This table holds volume per atom and density for 16 crystals of two elements. The calculations used PBE as implemented in VASP.

| crystal | structure | volume per atom (Å³) | density (g/cm³) |
|---|---|---|---|
| GaP | NiAs type | 17.4 | 4.8 |
| Pb4As | Im-3m | 35.0 | 8.6 |
| Zn3As | Cu3Au type | 16.7 | 6.7 |
| Zr2F3 | R32 | 14.0 | 5.7 |
| BP3 | Cu3Au type | 12.7 | 3.4 |
| Cs3N | Cu3Au type | 38.0 | 4.5 |
| PbSe3 | Cu3Au type | 24.2 | 7.6 |
| LiSe3 | P4/mmm | 21.3 | 4.7 |
| SiS4 | I-43m | 21.1 | 2.5 |
| Al5As | Cmmm | 17.9 | 3.2 |
| Si4Sn | Cmmm | 20.7 | 3.7 |
| HfC | Pc | 12.6 | 12.6 |
| Rb2Mn | antifluorite | 63.6 | 2.0 |
| RuSe | zinc blende | 20.8 | 7.2 |
| MoSb | P6_3/mmc | 25.4 | 7.1 |
| LaC | zinc blende | 24.1 | 5.2 |

The density and the volume per atom show no clear relation in this table. We get density from the mean atomic mass over the volume per atom. For u and Å³, the factor 1.6605 converts the result to g/cm³. The highest density is found for HfC (12.6 g/cm³), the lowest density for Rb2Mn (2.0 g/cm³).